Here we collect calculated width of the top valence band and density for 18 crystals that contain oxygen. The calculations used PBEsol and were run in the unnamed code.

| crystal | structure | top valence band width (eV) | density (g/cm³) |
|---|---|---|---|
| CaO | P6_3/mmc | 1.3 | 2.9 |
| HfSnO3 | R-3 | 1.4 | 6.6 |
| Ga2O3 | Cc | 0.4 | 4.7 |
| CaTiO3 | cubic perovskite | 1.1 | 4.0 |
| ZnSnO3 | R3c | 0.3 | 6.8 |
| WO3 | P4/nmm | 1.5 | 6.9 |
| Al2O3 | Cmc2_1 | 0.3 | 2.6 |
| Ta2O5 | Pmmm | 1.6 | 8.1 |
| SnO2 | P4_2/nmc | 1.3 | 7.3 |
| Ga2O3 | corundum | 0.5 | 6.4 |
| TiZnO3 | R-3 | 0.4 | 5.2 |
| Al2O3 | Amm2 | 1.1 | 2.7 |
| AlBiO3 | R3c | 0.5 | 8.6 |
| MgO | P6_3/mmc | 1.3 | 3.0 |
| LuAlO3 | P6_3/mmc | 0.7 | 7.4 |
| BaTiO3 | P4mm | 1.2 | 6.1 |
| HfTiO4 | P2_12_12 | 0.7 | 7.2 |
| SrHfO3 | I4/mcm | 0.4 | 7.7 |

Sorting the table by width of the top valence band does not bring the density into any recognizable order.